We calculated the maximum zone-centre phonon frequency without LO shift, elastic constant C11, shear modulus and elastic constant C12 for 10 crystals that contain niobium with MACE-MPA-0 in MACE 0.3.16, and the results are listed below.

| crystal | structure | max. phonon at Γ, no LO shift (cm⁻¹) | C11 (GPa) | shear modulus (GPa) | C12 (GPa) |
|---|---|---|---|---|---|
| NbVPC | R3m | 521.8 | 321 | 75.8 | 114.2 |
| TaNbIn2Fe4 | R-3m | 223.0 | 284 | 77.0 | 117.4 |
| Nb8Sn | I4/mmm | 206.7 | 216 | 35.5 | 147.3 |
| TaNbC | P-3m1 | 563.6 | 432 | 104.7 | 165.5 |
| Zr4NbN5 | R-3m | 473.5 | 402 | 114.6 | 172.0 |
| TaNb3SiC3 | P3m1 | 604.8 | 425 | 124.7 | 176.4 |
| HfNb5N6 | P-6m2 | 612.2 | 582 | 180.8 | 191.9 |
| TaNb2CrN4 | R-3m | 501.4 | 382 | 53.2 | 228.9 |
| Nb3CN2 | P-6m2 | 512.3 | 529 | 120.8 | 251.3 |
| TaNb4C2N3 | P-6m2 | 572.7 | 540 | 123.3 | 253.9 |

Crystals with a higher shear modulus mostly have a higher elastic constant C11 as well. The trend is not followed by TaNbIn2Fe4 and TaNb2CrN4. The shear modulus of TaNbIn2Fe4 is higher (77.0 GPa, against 53.2 GPa for TaNb2CrN4), while the elastic constant C11 of TaNbIn2Fe4, at 284 GPa, is lower than the 382 GPa of TaNb2CrN4. The highest shear modulus belongs to HfNb5N6 (180.8 GPa), and the lowest to Nb8Sn (35.5 GPa).